**Entropy at 298 K and band gap of crystals of space group P-43m from calculation**

We calculated the entropy at 298 K and band gap of 14 crystals of space group P-43m using PBEsol as implemented in VASP, and the results are collected in the following table.

| crystal | entropy at 298 K (J/(K·mol of atoms)) | band gap (eV) |
|---|---|---|
| GaIn3As4 | 37.8 | 0.000 |
| Al3Ga5Au4 | 37.0 | 0.000 |
| In4P3N | 30.8 | 0.000 |
| Mg4Ag4Sb3As | 39.4 | 0.000 |
| In3BN4 | 18.5 | 0.000 |
| Mg4Ag3PdSb4 | 37.6 | 0.000 |
| Lu3YNi4Sb4 | 35.2 | 0.217 |
| ZrHf3Ni4Sn4 | 32.5 | 0.413 |
| Nb4Fe4Sb3As | 27.2 | 0.468 |
| Y3ScPt4Sb4 | 37.5 | 0.501 |
| Cu4IBr3 | 44.2 | 0.580 |
| YSc3Pt4Sb4 | 35.5 | 0.649 |
| ZnBe3Te4 | 30.0 | 1.798 |
| Na7LiSe4 | 36.1 | 2.083 |

Of all entries, Cu4IBr3 shows the highest entropy at 298 K, 44.2 J/(K·mol of atoms), and In3BN4 the lowest, 18.5 J/(K·mol of atoms). Within this table, the band gap and the entropy at 298 K show no clear relation to each other.